## Calculated maximum shift of a host atom, defect formation energy and outward shift of the neighbours of point defects in crystals that contain silver

For 7 point defects in crystals that contain silver, the maximum shift of a host atom, defect formation energy and outward shift of the neighbours were calculated with PET-OMat-S+D3(BJ) using UPET 0.3.1, and the results are given in the following table.

| crystal | crystal structure | defect | max. shift of a host atom (Å) | defect formation energy (eV) | mean outward shift of neighbours (Å) |
|---|---|---|---|---|---|
| GaInAg2S4 | I-4 | Ag-on-Ga antisite, cell of 32 atoms | 0.18 | 2.9 | 0.1 |
| GaInAg2Se4 | I-4 | In-on-Ag antisite (site 2 of 2), cell of 32 atoms | 0.23 | 0.5 | 0.1 |
| NaAgO | I4/mmm | Ag-on-Na antisite, cell of 36 atoms | 0.09 | 2.4 | 0.0 |
| Cs2ScAgCl6 | Fm-3m | Ag-on-Cs antisite, cell of 30 atoms | 0.82 | 4.5 | 0.0 |
| AgHgAsS3 | Cc | Hg vacancy, cell of 35 atoms | 0.30 | 1.5 | -0.1 |
| In2Ag2AsBr | Pmn2_1 | In vacancy (next to 2 Ag and 2 As), cell of 23 atoms | 0.29 | 0.6 | -0.2 |
| AgBr | rock salt | Br vacancy, cell of 31 atoms | 0.83 | 0.7 | -0.8 |

The maximum shift of a host atom and the outward shift of the neighbours generally moved in opposite directions: a larger maximum shift of a host atom mostly went with a smaller outward shift of the neighbours. Compared with the Ag-on-Na antisite in NaAgO, the In-on-Ag antisite in GaInAg2Se4 had a larger maximum shift of a host atom, 0.23 Å against 0.09 Å, and yet a larger outward shift of the neighbours, 0.1 Å against 0.0 Å, contrary to the tendency. The defects carried no charge, and their energies were taken relative to the pure elements with which atoms were exchanged.